**Crystals of space group Imma: band gap on the k-point mesh and net spin moment per atom**

For 10 crystals of space group Imma, the band gap on the k-point mesh and net spin moment per atom were calculated with r2SCAN in VASP 6.6.1. The values are given below. The crystal structures had been relaxed beforehand with PBE+U. A gap below 0.1 eV counts as zero.

| crystal | gap on the k-point mesh (eV) | net moment per atom (μB) |
|---|---|---|
| CrAgSnO4 | 0.84 | 0.00 |
| NaCaNi2F7 | 3.07 | 0.00 |
| Li2MnAlF7 | 3.73 | 0.00 |
| KTlNiF6 | 1.15 | 0.00 |
| CrTl2CoF7 | 0.66 | 0.27 |
| LiNiCuF4 | 0.32 | 0.29 |
| RbMnAgF6 | 0.00 | 0.39 |
| YMn2BiO7 | 0.81 | 0.55 |
| CsMnCoF6 | 0.19 | 0.78 |
| K2Mn2F7 | 0.00 | 0.82 |

A tendency is seen for the net spin moment per atom to be smaller in crystals whose band gap on the k-point mesh is larger. YMn2BiO7 and LiNiCuF4 run against this. YMn2BiO7 has the larger band gap on the k-point mesh (0.81 eV against 0.32 eV), but its net spin moment per atom, 0.55 μB, is larger than the 0.29 μB of LiNiCuF4. These results do not establish that every crystal listed can be made. Some have been described only on paper.